The table below lists the band gaps of 10 crystals that contain magnesium, calculated with PBEsol+U in VASP. Structural relaxation was carried out separately, using PBE, before the properties were calculated. The calculations do not produce the mean atomic mass, which is determined by the formula of each crystal.

| crystal | band gap (eV) | mean atomic mass (u) |
|---|---|---|
| GdMgHgPt (F-43m) | 0.000 | 144.3 |
| MgCd2CoO4 (P3m1) | 0.000 | 46.5 |
| MgCd2CuO4 (P3m1) | 0.000 | 47.1 |
| MgZnCd2O4 (P3m1) | 0.439 | 47.3 |
| Mg2Zn3Te3Se2 (R3m) | 0.728 | 78.5 |
| MgZn3O4 (R-3m) | 1.845 | 35.6 |
| MgCo2O4 (spinel) | 2.688 | 29.5 |
| Mg3Zn2O5 (R-3m) | 3.018 | 28.4 |
| Mg2HfSnO6 (R3) | 3.589 | 44.2 |
| K2MgF4 (I4/mmm) | 6.288 | 25.5 |

As a rule, though not in every case, the band gap is smaller where the mean atomic mass is higher. For Mg2Zn3Te3Se2 and MgCd2CoO4 the pattern is reversed: Mg2Zn3Te3Se2 has the higher mean atomic mass (78.5 u vs 46.5 u) but the larger band gap (0.728 eV vs 0.000 eV).